# A table of crystals of space group Cmmm with their volume per atom and formation energy

The following table holds 13 crystals of space group Cmmm. For each of them the volume per atom and formation energy were calculated with PBE, and the program used was the unnamed code.

| crystal | volume per atom (Å³) | formation energy (eV/atom) |
|---|---|---|
| WMoSe6 | 32.819 | 0.119 |
| NbW | 16.946 | -0.048 |
| W2MoS9 | 28.041 | -0.055 |
| RbKFe4As4 | 20.402 | -0.283 |
| NbSbSe4 | 27.498 | -0.311 |
| RbBaFe4As4 | 20.119 | -0.404 |
| Cr2SO9 | 11.850 | -0.894 |
| Sc4AlInN6 | 11.335 | -1.308 |
| Hf4CN3 | 11.977 | -1.536 |
| ZrTi3N4 | 10.259 | -1.673 |
| SrCa2Cu3O6 | 12.543 | -1.738 |
| W2MoO9 | 15.266 | -2.037 |
| Ba4Zr5PbO15 | 15.021 | -3.112 |

The volume per atom is largest for WMoSe6, at 32.819 Å³, and smallest for ZrTi3N4, at 10.259 Å³. Crystals with a higher formation energy mostly have a larger volume per atom as well.

Cr2SO9 and W2MoO9 go against this. Although Cr2SO9 has the higher formation energy of the two (-0.894 eV/atom and -2.037 eV/atom), its volume per atom of 11.850 Å³ is smaller than the 15.266 Å³ of W2MoO9. Of the crystals in the table, 3 contain molybdenum. Their mean volume per atom is 25.375 Å³, while that of the others is 15.795 Å³.